# Computed electron affinity, ionisation energy and band gap across films that contain phosphorus

This table contains 8 films that contain phosphorus and their electron affinity, ionisation energy and band gap, each calculated with PW91 in GPAW 26.7.0. The geometries used here had been relaxed with PBEsol.

```
crystal,crystal structure,film,electron affinity (eV),ionisation energy (eV),band gap (eV)
Li3PS4(100),I-42m,13.9 Å,3.63,5.756,2.129
ZnP2(001),P4_12_12,9.2 Å,3.64,5.068,1.425
GaAlP2(010),Pmc2_1,13.3 Å,3.84,5.484,1.645
Ga2AsP(11-20),R3m,7.8 Å,3.97,5.119,1.151
In6Sb2AsP3(010),Cm,13.0 Å,4.00,4.710,0.709
Ga2PN(100),Pmn2_1,5.2 Å,4.05,5.614,1.565
AlGa2As2P(100),I-4m2,7.9 Å,4.15,5.242,1.089
Al2GaAsP2(11-20),P3m1,5.9 Å,5.09,5.496,0.404
```

The largest band gap in the table belongs to Li3PS4(100), at 2.129 eV. The smallest band gap belongs to Al2GaAsP2(11-20), at 0.404 eV. Across the table, the band gap generally falls as the electron affinity rises.

The tendency does not hold for Ga2PN(100) and Ga2AsP(11-20). Although Ga2PN(100) has the larger electron affinity, 4.05 eV compared with 3.97 eV, its band gap of 1.565 eV is larger than the 1.151 eV of Ga2AsP(11-20). In6Sb2AsP3(010) and Ga2PN(100) match closely in electron affinity (4.00 eV, 4.05 eV) but not in band gap (0.709 eV, 1.565 eV).